The table below contains 8 crystals of space group Cmcm. For each of them it gives the net spin moment per atom, formation energy and degree of spin polarisation near the Fermi level, which were calculated with PBE using VASP.

| crystal | net moment per atom (μB) | formation energy (eV/atom) | degree of spin polarisation (%) |
|---|---|---|---|
| VSnH3 | 0.31 | 0.26 | 40.5 |
| Co4Pd | 1.43 | 0.02 | 66.5 |
| Fe2CoNi | 1.96 | 0.00 | 65.3 |
| HfVH3 | 0.12 | -0.21 | 24.8 |
| FeB | 0.69 | -0.38 | 44.2 |
| CoPbSO | 0.75 | -0.52 | 88.8 |
| Al2CoNi | 0.10 | -0.61 | 11.9 |
| NaCoF3 | 0.60 | -2.12 | 100.0 |

The degree of spin polarisation near the Fermi level ranges from 11.9 % for Al2CoNi to 100.0 % for NaCoF3. Crystals with a higher degree of spin polarisation near the Fermi level mostly have a larger net spin moment per atom as well, though not in every case.

NaCoF3 and Fe2CoNi go against this tendency. The degree of spin polarisation near the Fermi level of NaCoF3 (100.0 %) is higher than that of Fe2CoNi (65.3 %), yet its net spin moment per atom (0.60 μB) is smaller than the net spin moment per atom of Fe2CoNi (1.96 μB). If the table is split into the 5 crystals that contain cobalt and the rest, the mean degree of spin polarisation near the Fermi level is 66.5 % for the first group and 36.5 % for the second.